### Crystals that contain iron: maximum atomic spin moments

For 9 crystals that contain iron, the table gives the maximum atomic spin moments that LDA calculations in GPAW yield. The crystal structures come from an earlier relaxation with PBEsol. The mean atomic mass in the table follows from the formula rather than from the calculations.

| crystal | structure | max. spin moment of an atom (μB) | mean atomic mass (u) |
|---|---|---|---|
| FePd2Pt | Pmmm | 2.98 | 115.9 |
| Fe2Te3 | P-31c | 1.82 | 98.9 |
| Fe3Pt | Cu3Au type | 2.37 | 90.7 |
| MnFe3NiPt | Pm | 2.34 | 79.4 |
| Sr2CrFeSe6 | Fm-3m | 2.56 | 75.7 |
| FeCoNiPd | Pmmm | 2.74 | 70.0 |
| Fe2Co3Cu3 | P-4m2 | 2.49 | 59.9 |
| Fe2CoNi | Pmmm | 2.26 | 57.3 |
| Fe2TeSO8F2 | C2 | 3.99 | 31.2 |

Of all entries, Fe2TeSO8F2 has the largest maximum atomic spin moment, at 3.99 μB, and Fe2Te3 the smallest maximum atomic spin moment, at 1.82 μB. Across the table, the mean atomic mass and the maximum atomic spin moment vary without any evident connection.